Point defects in crystals that contain nitrogen: maximum shift of a host atom and defect formation energy

This section collects maximum shift of a host atom and defect formation energy for 16 point defects in crystals that contain nitrogen. The values are results of PET-OMat-S calculations carried out with UPET 0.3.1.

| crystal | crystal structure | defect | max. shift of a host atom (Å) | defect formation energy (eV) |
|---|---|---|---|---|
| ScAlN2 | C2/m | Al vacancy, +1% biaxial strain in the (11-20) plane, cell of 35 atoms | 0.16 | 7.76 |
| VMo3N4 | P-3m1 | N vacancy (next to 3 Mo and 3 V), cell of 31 atoms | 0.05 | 2.07 |
| Y2Sc3N5 | C2/m | N-on-Sc antisite (site 2 of 2), cell of 30 atoms | 0.22 | 8.33 |
| WN | wurtzite | H interstitial, cell of 37 atoms | 0.04 | 0.12 |
| GaIn5N6 | P3m1 | N vacancy (site 5 of 6), cell of 35 atoms | 0.12 | 1.33 |
| Zr5HfN6 | P-6m2 | Zr vacancy (site 1 of 3), cell of 35 atoms | 0.14 | 3.91 |
| ZrN | rock salt | H interstitial, cell of 55 atoms | 0.14 | 1.35 |
| ZrHf3N4 | Imm2 | Hf vacancy (site 1 of 2), cell of 39 atoms | 0.13 | 3.53 |
| Ge3Sn3N8 | R3 | Ge vacancy, cell of 27 atoms | 0.68 | 6.81 |
| La3InN | Pm-3m | La vacancy, cell of 39 atoms | 0.17 | 1.92 |
| Al2GaN3 | P-3m1 | N interstitial, cell of 25 atoms | 0.58 | 4.26 |
| TaN | P-62m | N vacancy, cell of 35 atoms | 0.07 | 0.57 |
| Ca2ZnN2 | I4/mmm | Zn vacancy, cell of 24 atoms | 0.21 | 3.57 |
| HfTiN2 | Pmmn | N vacancy (next to 2 Hf and 4 Ti), cell of 31 atoms | 0.11 | 3.26 |
| YScInN3 | P3m1 | Sc-on-In antisite, cell of 24 atoms | 0.06 | -4.23 |
| Ta5NbN6 | Pm | N vacancy (site 1 of 6), cell of 23 atoms | 0.07 | 2.78 |

The defect formation energy ranges from -4.23 eV for the Sc-on-In antisite in YScInN3 to 8.33 eV for the N-on-Sc antisite in Y2Sc3N5. There is a general tendency for the maximum shift of a host atom to be larger in crystals whose defect formation energy is higher. Against this trend, the Hf vacancy in ZrHf3N4 has a higher defect formation energy than the La vacancy in La3InN (3.53 eV versus 1.92 eV), and still the maximum shift of a host atom of the Hf vacancy in ZrHf3N4 is smaller: 0.13 Å against 0.17 Å. Averaged over the 3 crystals that contain indium, the defect formation energy is -0.33 eV. For the remaining crystals the average is 3.72 eV.

The defects are neutral, and their energies refer to atoms exchanged with the pure elements.